## Work function and mean nearest-neighbour distance for a set of films that contain aluminium

For each of 9 films that contain aluminium, the table gives work function and mean nearest-neighbour distance. Values are results of PBE calculations carried out with GPAW.

```
crystal        crystal structure                    film  work function (eV)  mean nearest-neighbour distance (Å)
AlGa(10-10)                 R-3m                   6.7 Å               4.287                                 2.84
AlSb2As3(001)                  –  8 Å, Sb at the surface               4.441                                 2.61
MgAl2(0001)                    –  7 Å, Al at the surface               4.056                                 2.96
ZnAl2(0001)                    –  7 Å, Al at the surface               3.678                                 2.63
Al2Ni(001)                  Immm                   4.0 Å               4.137                                 2.62
Al2Cd(100)                     –  9 Å, Cd at the surface               3.915                                 2.81
Al2CoNi(100)                P2_1                   4.6 Å               4.614                                 2.37
AlCu(110)                 P4/mmm                  10.3 Å               4.516                                 2.60
Al2Ru(100)                I4/mmm                   7.9 Å               4.327                                 2.58
```

At the upper end of the work function range is Al2CoNi(100) with 4.614 eV. At the lower end is ZnAl2(0001) with 3.678 eV. A larger work function mostly goes with a smaller mean nearest-neighbour distance in this set. The tendency does not hold for AlGa(10-10) compared with ZnAl2(0001). With a larger work function (4.287 eV, against 3.678 eV for ZnAl2(0001)), AlGa(10-10) has a larger mean nearest-neighbour distance, 2.84 Å against 2.63 Å.